Take 17 crystals of space group Pm that contain lead. Their band gap, density and formation energy were worked out with PBEsol in VASP, and that is what the table shows. Keep in mind that the mean atomic mass is fixed by the formula and isn't calculated.

```
crystal       band gap (eV)  density (g/cm³)  mean atomic mass (u)  formation energy (eV/atom)
ZrNb2Pb3O9            0.000              8.5                    70                     -2.2452
HfSi4PbN8             1.012              5.9                    44                     -0.7813
Pb3C                  0.000              9.3                   158                      0.6824
Pb4TeSeS2             0.376              7.9                   137                     -0.4529
ZrHfTiPb3O9           2.553              8.8                    72                     -2.5426
Si5Ge4PbC2            0.000              5.1                    55                      0.2656
Si5Ge4Pb3C4           0.000              6.6                    69                      0.4514
GeSnPb2Se2S2          0.000              6.7                   103                     -0.4395
CdPbSe2O6             2.841              6.6                    57                     -1.0213
Si7Ge3PbC5            0.000              4.9                    43                      0.2528
Hg2Pb2TeSe3           0.538              7.9                   148                     -0.2772
Si2PbN4               0.781              6.2                    46                     -0.2879
Si5PbN8               1.581              4.8                    33                     -0.7486
Cd2Pb6Se5S3           0.409              7.9                   122                     -0.5149
TiSn2Pb3O9            1.720              8.7                    70                     -1.7894
Ge2SnPb               0.000              6.6                   118                      0.1874
CdPbTeSO6             2.173              6.4                    58                     -1.1993
```

Of all the crystals here, the formation energy is highest for Pb3C (0.6824 eV/atom) and lowest for ZrHfTiPb3O9 (-2.5426 eV/atom). If you sort by formation energy, the band gaps tend to drop as you go, so a higher formation energy mostly goes with a smaller band gap.

An exception is Si2PbN4: its formation energy is higher than that of ZrNb2Pb3O9 (-0.2879 eV/atom against -2.2452 eV/atom), yet its band gap is larger (0.781 eV against 0.000 eV). Averaged over the 5 crystals that contain oxygen, the formation energy is -1.7596 eV/atom. For the remaining ones it is -0.1386 eV/atom.